Calculated data: band gaps of 11 crystals of space group Cmmm that contain germanium. Method: HSE06. Program: VASP 6.6.1. Structures were relaxed with r2SCAN before these calculations. The mean atomic mass is given for reference. It follows directly from the formula.

| crystal | mean atomic mass (u) | band gap (eV) |
|---|---|---|
| Si3GeO8 | 24 | 6.1 |
| SiGeO4 | 27 | 5.3 |
| Si2GeSnO8 | 31 | 4.6 |
| HfGeO4 | 53 | 3.4 |
| GeSn3O8 | 46 | 2.9 |
| Hf3GeO8 | 61 | 2.8 |
| ZnGeO2 | 43 | 1.4 |
| Ba3Ge4 | 100 | 0.3 |
| TaGe | 127 | 0.0 |
| Ge4TeSe3 | 82 | 0.0 |
| GeSnSe4 | 85 | 0.0 |

Mean atomic mass and band gap tend to move in opposite directions. Where the mean atomic mass is higher, the band gap is mostly smaller. An example that breaks the trend is HfGeO4, whose mean atomic mass of 53 u is higher than the 43 u of ZnGeO2, but whose band gap of 3.4 eV is larger than the 1.4 eV of ZnGeO2.

Ba3Ge4 and Ge4TeSe3 do not follow the trend either. The mean atomic mass of Ba3Ge4 (100 u) is higher than that of Ge4TeSe3 (82 u), but the band gap of Ba3Ge4 (0.3 eV) is larger than the band gap of Ge4TeSe3 (0.0 eV). The mean band gap is 5.3 eV over the 3 crystals that contain silicon. Over the others it is 1.3 eV.